## Band gap and lattice parameter a for a set of crystals of space group Fm-3m that contain oxygen

Listed below are the band gap and lattice parameter a of 10 crystals of space group Fm-3m that contain oxygen, as calculated with PBE in GPAW. The mean atomic mass is not a result of the calculations. It follows directly from the chemical formula.

| crystal | band gap (eV) | a (Å) | mean atomic mass (u) |
|---|---|---|---|
| Sr2TiGeO6 | 2.7 | 7.7925 | 39.2 |
| Sr2TiNbO6 | 0.0 | 8.0006 | 41.2 |
| Sr2ZrGeO6 | 4.1 | 7.9952 | 43.5 |
| Sr2TiTaO6 | 0.0 | 8.0217 | 50.0 |
| Sr2HfGeO6 | 4.1 | 7.9899 | 52.2 |
| Ba2ZnMoO6 | 2.2 | 8.1907 | 53.2 |
| Ba2ScTaO6 | 3.0 | 8.3040 | 59.7 |
| CsLiTa2O6 | 2.1 | 8.1230 | 59.8 |
| La2HfCoO6 | 0.0 | 8.0873 | 61.1 |
| Ba2ZnWO6 | 3.0 | 8.2137 | 62.0 |

At the top end of the lattice parameter a range stands Ba2ScTaO6 with 8.3040 Å. The bottom end is Sr2TiGeO6 with 7.7925 Å. Across the table, a higher mean atomic mass is mostly found in crystals whose lattice parameter a is larger. One exception is Sr2TiNbO6: its lattice parameter a is larger than that of Sr2HfGeO6 (8.0006 Å against 7.9899 Å), yet its mean atomic mass is lower, at 41.2 u against 52.2 u. For Sr2TiNbO6 the lattice parameter a is 8.0006 Å, for Sr2HfGeO6 it is 7.9899 Å, almost the same. The mean atomic mass differs clearly, with 41.2 u for Sr2TiNbO6 and 52.2 u for Sr2HfGeO6. In the series Sr2TiGeO6 7.7925 Å, Sr2ZrGeO6 7.9952 Å, Sr2HfGeO6 7.9899 Å, only one element changes, moving down its group, and the lattice parameter a goes up at some steps and down at others. Averaged over the 3 crystals that contain barium, the lattice parameter a is 8.2361 Å, against 8.0015 Å for the rest.